Listed below are the volume per atom, density and formation energy of 13 crystals of space group P3m1, as calculated with rev-vdW-DF2 using CP2K 2026.2. The column for the mean atomic mass contains no calculated results, since this quantity is determined by the formula.

| crystal | mean atomic mass (u) | volume per atom (Å³) | density (g/cm³) | formation energy (eV/atom) |
|---|---|---|---|---|
| ScInN2 | 46.9 | 15.224 | 5.121 | -0.9000 |
| TaMoSe3S | 91.0 | 20.831 | 7.252 | -0.8212 |
| CdZnS2 | 60.5 | 22.897 | 4.386 | -0.8050 |
| W2Se3S | 106.1 | 20.160 | 8.740 | -0.6560 |
| ReW3Se4S4 | 98.5 | 19.268 | 8.488 | -0.6348 |
| ZnCdSe2 | 83.9 | 26.519 | 5.256 | -0.6038 |
| VMoC | 53.0 | 11.702 | 7.516 | -0.3575 |
| Pt4Te3Se5 | 129.8 | 23.024 | 9.364 | -0.3108 |
| HgZnTe2 | 130.3 | 33.217 | 6.513 | -0.2298 |
| TiSiC2 | 25.0 | 11.757 | 3.530 | -0.2061 |
| ReSnSe2S2 | 87.8 | 21.854 | 6.674 | -0.1105 |
| TaSiC2 | 58.3 | 12.257 | 7.893 | -0.0670 |
| ZrSi2Te8C | 98.4 | 56.720 | 2.879 | 0.6858 |

The largest volume per atom in the table is found for ZrSi2Te8C, at 56.720 Å³, and the smallest for VMoC, at 11.702 Å³. The mean atomic masses and volumes per atom in the table are broadly correlated: crystals with a higher mean atomic mass mostly show a larger volume per atom.

This trend is not followed by W2Se3S and ZnCdSe2. For W2Se3S, the mean atomic mass is 106.1 u and the volume per atom is 20.160 Å³, while for ZnCdSe2 they are 83.9 u and 26.519 Å³. Thus the mean atomic mass of W2Se3S is higher, but its volume per atom is smaller. A further exception is found for ReW3Se4S4 and CdZnS2: ReW3Se4S4 has the higher mean atomic mass of the two (98.5 u against 60.5 u), yet its volume per atom (19.268 Å³) is smaller than that of CdZnS2 (22.897 Å³). Among the crystals in the table, 3 contain tellurium. Their mean volume per atom is 37.654 Å³, while that of the others is 18.247 Å³. A similar mean atomic mass does not imply a similar volume per atom, as the comparison of ReW3Se4S4 (98.5 u, 19.268 Å³) with ZrSi2Te8C (98.4 u, 56.720 Å³) shows.